Table of work function and density of states near the Fermi level for films with (0001) faces that contain gold

The table below lists the work function and density of states near the Fermi level of 11 films with (0001) faces that contain gold, calculated with PBEsol in Quantum ESPRESSO.

| crystal | crystal structure | film | work function (eV) | DOS within 0.2 eV of the Fermi level (states/eV per atom) |
|---|---|---|---|---|
| AgAu2(0001) | – | 7 Å, Au at the surface | 5.0 | 0.30 |
| Au(0001) | hcp | 7.2 Å | 5.3 | 0.32 |
| LiAu(0001) | – | 10 Å, Au at the surface | 4.6 | 0.34 |
| LiAu2Hg(0001) | – | 7 Å, Au at the surface | 4.4 | 0.35 |
| LiAgAu(0001) | – | 14 Å, Li at the surface | 3.7 | 0.36 |
| AlGaInAu2(0001) | – | 13 Å, Al at the surface | 4.2 | 0.37 |
| Mg2InAu(0001) | – | 8 Å, In at the surface | 3.9 | 0.37 |
| Mg3Au(0001) | – | 8 Å, Mg at the surface | 3.3 | 0.38 |
| GaInAu2Ge(0001) | – | 13 Å, Ge at the surface | 4.3 | 0.45 |
| Mg2AgAu(0001) | – | 8 Å, Ag at the surface | 4.1 | 0.46 |
| La2Al3Au3(0001) | – | 9 Å, Au at the surface | 3.6 | 0.64 |

Crystals with a higher density of states near the Fermi level generally have a smaller work function. Compared with LiAgAu(0001), GaInAu2Ge(0001) has a higher density of states near the Fermi level (0.45 states/eV per atom versus 0.36 states/eV per atom) but a larger work function (4.3 eV versus 3.7 eV), contrary to the general pattern. The largest work function belongs to Au(0001) (5.3 eV), the smallest to Mg3Au(0001) (3.3 eV). The 3 crystals that contain magnesium have a mean work function of 3.8 eV, compared with 4.4 eV for the rest.